For 11 crystals of four elements, we calculated the maximum atomic spin moment and density of states near the Fermi level with LDA in GPAW, and the results are gathered in the table below. We take the crystal structures as relaxed earlier with PBE. Unlike the other columns, the mean atomic mass needs no calculation of the crystal. The formula fixes it.

| crystal | structure | max. spin moment of an atom (μB) | mean atomic mass (u) | DOS within 0.2 eV of the Fermi level (states/eV per atom) |
|---|---|---|---|---|
| Cs2MnTlF6 | Fm-3m | 3.595 | 63.9 | 0.377 |
| Mn5NiGeSn | Amm2 | 1.834 | 65.6 | 0.960 |
| TiCoCuRu | P4mm | 0.915 | 67.9 | 1.163 |
| Cs2TlNiF6 | Fm-3m | 0.876 | 64.3 | 0.299 |
| ZnCoNiSn | P4mm | 0.529 | 75.4 | 0.667 |
| CdNiAg3Se4 | P-43m | 0.254 | 90.1 | 0.801 |
| Hf2CoPt3Si4 | P-4m2 | 0.222 | 111.3 | 0.634 |
| Li2FeOsN6 | R-3 | 0.204 | 34.4 | 0.722 |
| Nb2CrWN4 | P-3m1 | 0.000 | 59.7 | 0.393 |
| HfCoNiSi2 | I-4m2 | 0.000 | 70.5 | 0.791 |
| HfVNiSi2 | I-4m2 | 0.000 | 68.9 | 0.992 |

In this table, the maximum atomic spin moment and the mean atomic mass show no clear relation to each other. The mean maximum atomic spin moment is 0.074 μB among the 3 crystals that contain hafnium and 1.026 μB among the rest.